Calculations with r2SCAN+D3(BJ) in VASP 6.6.1 provided the band gap and volume per atom of the 15 crystals of space group C2 listed here. Only the chemical formula is needed for the mean atomic mass, so it is not a result of the calculations.

```
crystal        band gap (eV)  volume per atom (Å³)  mean atomic mass (u)
ZrTiI8                   1.3                 39.33                 115.4
Te5Se                    0.4                 32.95                 119.5
TeSe                     0.5                 30.31                 103.3
TeSe2                    0.8                 28.86                  95.2
TiBr3Cl                  1.9                 28.25                  64.6
K2Hg3Pb2S8               1.0                 28.19                  90.1
NbI2O                    1.1                 27.19                  90.7
Zr3Te2Se2S2              0.4                 27.17                  83.4
ZrHf2Te2Se2S2            0.5                 26.91                 102.8
CuSbP2Se6                1.1                 24.42                  72.1
ZnGeCl6                  2.9                 22.92                  43.8
TiZnAs2S8                0.6                 22.33                  43.3
As2I2F11                 0.0                 15.92                  40.8
MnH4SCl2O                2.9                 14.64                  19.8
Si2CO6                   7.2                 10.16                  18.2
```

The volume per atom ranges from 10.16 Å³ for Si2CO6 to 39.33 Å³ for ZrTiI8. The mean atomic mass and the volume per atom tend to rise together: a higher mean atomic mass usually comes with a larger volume per atom. ZrHf2Te2Se2S2 and TiBr3Cl run against this tendency. The mean atomic mass is 102.8 u for ZrHf2Te2Se2S2 and 64.6 u for TiBr3Cl, but the volume per atom of ZrHf2Te2Se2S2, 26.91 Å³, is smaller than that of TiBr3Cl, 28.25 Å³. Averaged over the 3 crystals that contain oxygen, the volume per atom is 17.33 Å³, compared with 27.30 Å³ for the rest.